### Computed Young's modulus, density and entropy at 298 K of selected crystals of space group P-62m

This table gives the Young's modulus, density and entropy at 298 K of 7 crystals of space group P-62m, as obtained from PBEsol calculations carried out in VASP 6.6.1. The mean atomic mass in the table is not a result of the calculations. It follows directly from the chemical formula.

<table>
<tr><th>crystal</th><th>Young's modulus (GPa)</th><th>mean atomic mass (u)</th><th>density (g/cm³)</th><th>entropy at 298 K (J/(K·mol of atoms))</th></tr>
<tr><td>Ru2Si</td><td>290.7</td><td>76.7</td><td>9.620</td><td>27</td></tr>
<tr><td>SrAs</td><td>64.0</td><td>81.3</td><td>4.505</td><td>40</td></tr>
<tr><td>BaNaP</td><td>59.0</td><td>63.8</td><td>3.811</td><td>38</td></tr>
<tr><td>SrP</td><td>71.1</td><td>59.3</td><td>3.577</td><td>34</td></tr>
<tr><td>NaSrP</td><td>73.3</td><td>47.2</td><td>3.167</td><td>34</td></tr>
<tr><td>NaCaP</td><td>80.2</td><td>31.3</td><td>2.342</td><td>30</td></tr>
<tr><td>Na5Mg</td><td>12.2</td><td>23.2</td><td>1.189</td><td>45</td></tr>
</table>

In most cases, a higher entropy at 298 K goes together with a lower Young's modulus. A comparison of SrAs with BaNaP runs against this tendency: SrAs has a higher entropy at 298 K (40 J/(K·mol of atoms) against 38 J/(K·mol of atoms)), and yet its Young's modulus, 64.0 GPa, is higher than the 59.0 GPa of BaNaP. Of all entries, Na5Mg shows the highest entropy at 298 K, at 45 J/(K·mol of atoms), while Ru2Si shows the lowest entropy at 298 K, at 27 J/(K·mol of atoms).